The following table gives calculated values for 12 sheets that contain sulfur. The ionisation energy, band gap and electron affinity were computed with HSEsol, and all runs were performed with VASP. All calculations start from structures that had previously been relaxed with PBE.

```
crystal     ionisation energy (eV)  band gap (eV)  electron affinity (eV)
NbInS4                         6.6           0.68                    5.97
TiS2                           6.2           0.69                    5.54
Hf3SnS8                        7.2           0.84                    6.36
ZrTiSn2S8                      7.1           0.89                    6.24
Sb2Te2S                        5.4           1.03                    4.34
Hf2Se3S                        6.3           1.37                    4.90
Pb4S3O                         4.4           1.52                    2.87
ZrHfSn4S12                     7.4           1.82                    5.53
WMo2S6                         6.3           2.08                    4.24
GaInSeS                        6.6           2.13                    4.47
W3MoS8                         6.2           2.24                    3.98
PtS2                           7.0           2.56                    4.47
```

Of the crystals in the table, Hf3SnS8 has the largest electron affinity, at 6.36 eV, and Pb4S3O the smallest, at 2.87 eV. Crystals with a higher ionisation energy tend to have a larger electron affinity as well, although the relation is not strict. GaInSeS and TiS2 form an exception: the higher ionisation energy belongs to GaInSeS (6.6 eV, compared with 6.2 eV), whereas its electron affinity (4.47 eV) is smaller than that of TiS2 (5.54 eV). For the 3 entries that contain tin, the mean electron affinity amounts to 6.04 eV, as against 4.53 eV for the remainder. For ZrTiSn2S8 and PtS2, the ionisation energies agree closely, at 7.1 eV and 7.0 eV, whereas the electron affinities, 6.24 eV and 4.47 eV, are clearly distinct.